Volume per atom and minimum direct gap across crystals that contain beryllium

This table lists 9 crystals that contain beryllium. For each one it gives the volume per atom and minimum direct gap. All values were calculated with PBEsol in VASP.

| crystal | volume per atom (Å³) | minimum direct gap (eV) |
|---|---|---|
| MgBe3O4 (Pm) | 8.05 | 5.5 |
| VBe2BO6 (R3) | 8.71 | 3.0 |
| MgBe2H6 (C222) | 9.55 | 5.2 |
| Mg3BeO4 (P3m1) | 10.70 | 3.9 |
| LiBeP (P4/nmm) | 12.75 | 1.5 |
| BeSe (wurtzite) | 16.94 | 4.0 |
| Be2GeSnAs4 (I-4) | 20.80 | 0.8 |
| Zn2Be2Te3S (Cm) | 22.61 | 1.3 |
| ZnBeTe2 (P3m1) | 24.98 | 1.8 |

The volume per atom runs from 8.05 Å³ for MgBe3O4 up to 24.98 Å³ for ZnBeTe2. Put the volume per atom next to the minimum direct gap. Mostly, when one goes up, the other goes down. But look at BeSe and VBe2BO6. BeSe has the larger volume per atom, 16.94 Å³ against 8.71 Å³. Yet its minimum direct gap is larger: 4.0 eV against 3.0 eV. Mean volume per atom: 9.15 Å³ for the 3 crystals that contain oxygen, 17.94 Å³ for the others.